## Crystals of space group P3m1: density and volume per atom

The table lists the density and volume per atom of 17 crystals of space group P3m1, calculated with GFN1-xTB in tblite 0.8.0. We obtain the mean atomic mass from the formula, not from the calculations.

```
crystal      density (g/cm³)  volume per atom (Å³)  mean atomic mass (u)
B4PN3                  3.290                  7.33                 14.53
VSi3C4                 3.425                 11.11                 22.91
Si3Sn                  3.495                 24.11                 50.74
Al2GaAs2P              3.803                 22.16                 50.75
Si2GeSn                4.125                 24.91                 61.88
CuAgCl2                4.245                 23.70                 60.58
Si4GeSn3               4.299                 26.13                 67.64
GaAlAs2                4.488                 22.80                 61.64
Si2Ge9Sn               4.681                 24.49                 69.05
Al3Ga2InAs6            4.734                 22.94                 65.40
SiGe2C3                4.836                 11.98                 34.90
Ti2CN                  5.303                  9.53                 30.44
Ge2C                   5.325                 16.35                 52.42
Ge5Sn2Pb               5.942                 28.22                100.97
W3MoSe2S6              7.879                 17.52                 83.15
W2Mo2Se5S3             7.888                 18.43                 87.55
W4Se5S3                9.370                 18.11                102.20
```

Crystals with a higher mean atomic mass mostly have a higher density as well. Si2GeSn breaks the pattern relative to Ti2CN. Its mean atomic mass is higher (61.88 u against 30.44 u), and still its density is lower (4.125 g/cm³ against 5.303 g/cm³). Si2GeSn has heavier atoms than Ti2CN, yet it is less dense. The reason is the larger volume per atom of Si2GeSn, 24.91 Å³ compared with 9.53 Å³, and density is mass per volume.